This section turns to 6 crystals that contain silver, whose maximum zone-centre phonon frequency without LO shift, volume per atom and minimum direct gap were computed with r2SCAN+rVV10 as implemented in the unnamed plane-wave code and are listed in the table that follows.

```
crystal  structure  max. phonon at Γ, no LO shift (cm⁻¹)  volume per atom (Å³)  minimum direct gap (eV)
NaAgSe      P4/nmm                                179.20                 21.23                     0.52
Cu3AgO2       R-3m                                642.83                 13.87                     1.00
AgAu3O2       R-3m                                576.13                 17.44                     1.36
K5AgTe3      P-62m                                149.27                 42.36                     1.47
K5AgSe3      P-62m                                175.11                 35.28                     1.49
K5AgS3       P-62m                                259.64                 31.69                     1.61
```

Of all the crystals listed, K5AgTe3 shows the largest volume per atom (42.36 Å³), while the smallest volume per atom belongs to Cu3AgO2 (13.87 Å³). On the whole, crystals with a larger volume per atom tend to have a lower maximum zone-centre phonon frequency without LO shift, although the tendency is not without exceptions. The comparison between K5AgS3 and NaAgSe does not fit this picture. The volume per atom of K5AgS3 is 31.69 Å³, larger than the 21.23 Å³ of NaAgSe, but the maximum zone-centre phonon frequency without LO shift of K5AgS3 is higher, at 259.64 cm⁻¹ compared with 179.20 cm⁻¹. The 3 crystals that contain potassium have a mean volume per atom of 36.44 Å³, while the remaining ones have a mean of 17.51 Å³. The series K5AgS3 31.69 Å³, K5AgSe3 35.28 Å³, K5AgTe3 42.36 Å³ replaces one element by its heavier counterparts in the same group, and with each replacement the volume per atom increases.